## Worked example: distance to the site's neighbours, change in volume per atom and maximum gap near the Fermi level of point defects in crystals that contain germanium

The table lists the distance to the site's neighbours, change in volume per atom and maximum gap near the Fermi level of 8 point defects in crystals that contain germanium. All values were calculated with PBEsol in VASP.

```
crystal    crystal structure                      defect  mean distance to neighbours (Å)  change in volume (%)  max. gap near the Fermi level (eV)
GePbTeS                  R3m  Bi-doped, cell of 28 atoms                           2.7940                -0.365                                0.33
GeO2                P4_2/mnm  Cl-doped, cell of 24 atoms                           2.2830                 8.532                                0.71
SiGeSn2O8               Cmmm  Bi-doped, cell of 24 atoms                           2.1639                 3.608                                0.59
Si9Ge                    R3m   B-doped, cell of 30 atoms                           2.0905                -2.864                                0.27
Ge2SnN4                  R3m  Al-doped, cell of 28 atoms                           1.9671                 0.022                                1.39
GeSn3O8                 Cmmm  Al-doped, cell of 24 atoms                           1.9502                -2.930                                1.36
SiGeO4               P-42_1m  Al-doped, cell of 24 atoms                           1.8826                -0.508                                3.38
Li2TiGeO5             P4/nmm  Ga-doped, cell of 36 atoms                           1.8396                 1.116                                3.73
```

Of all the crystals, Ga-doped Li2TiGeO5 has the largest maximum gap near the Fermi level. It is 3.73 eV. At the other end stands B-doped Si9Ge, with 0.27 eV. As a rule, the distance to the site's neighbours is smaller in the crystals whose maximum gap near the Fermi level is larger. The rule is not strict. The trend fails for Cl-doped GeO2 and B-doped Si9Ge. Their maximum gap near the Fermi level values are 0.71 eV and 0.27 eV. Their distance to the site's neighbours values are 2.2830 Å and 2.0905 Å. The distance to the site's neighbours of Cl-doped GeO2 is larger, although its maximum gap near the Fermi level is larger.